I ran AM05 calculations in VASP for 6 crystals with the antifluorite structure, and the table collects the resulting bulk modulus, transverse speed of sound and shear modulus.

```
crystal  bulk modulus (GPa)  transverse speed of sound (km/s)  shear modulus (GPa)
Rb2O                     24                               1.5                    9
Mg2Pb                    36                               2.0                   20
K2O                      29                               2.3                   13
Mg2Sn                    43                               2.7                   27
Mg2Ge                    52                               3.7                   43
Mg2Si                    56                               4.8                   47
```

The transverse speed of sound is highest for Mg2Si, with 4.8 km/s, and lowest for Rb2O, with 1.5 km/s. On the whole, the transverse speed of sound rises along with the shear modulus: where the shear modulus is higher, the transverse speed of sound is usually higher too. Mg2Pb goes against this. Its shear modulus is higher than that of K2O (20 GPa against 13 GPa), yet its transverse speed of sound is lower (2.0 km/s against 2.3 km/s). In Mg2Si 4.8 km/s, Mg2Ge 3.7 km/s, Mg2Sn 2.7 km/s, Mg2Pb 2.0 km/s, where only one element moves down its group, the transverse speed of sound goes down at each step.